Using MACE-MPA-0+D3(BJ) in MACE, we calculated the mean nearest-neighbour distances of 12 crystals of space group I-42m, and the results are listed below. Mean atomic mass needs no calculation of the crystal. It is fixed by the formula. Whether every one of these crystals can be synthesised is not something these calculations answer, and a few are purely hypothetical.

```
crystal,mean nearest-neighbour distance (Å),mean atomic mass (u)
ZrHf2SnS8,2.4784,69
Si3GeS8,2.1578,34
NaScHf2O6,2.1321,52
Au2HgSiTe4,2.6316,142
Ag2HgSiTe4,2.6334,119
LaScAl2O6,1.9779,33
GeSn3O8,1.9462,46
YTi2AgO6,2.0555,39
BaCaTi2O6,2.1053,37
Cu2HgSiTe4,2.5908,108
KYSi2O6,1.9402,28
Zr3TiO8,1.9937,37
```

On the whole, mean nearest-neighbour distance and mean atomic mass go together here: where the mean nearest-neighbour distance is larger, the mean atomic mass is usually higher too. Exceptions exist. For Si3GeS8, the mean nearest-neighbour distance is 2.1578 Å and the mean atomic mass 34 u, for GeSn3O8 they are 1.9462 Å and 46 u, so the mean nearest-neighbour distance of Si3GeS8 is larger while its mean atomic mass is lower. In the series Cu2HgSiTe4 2.5908 Å, Ag2HgSiTe4 2.6334 Å, Au2HgSiTe4 2.6316 Å, only one element changes, moving down its group, but the mean nearest-neighbour distance does not move in one direction all the way.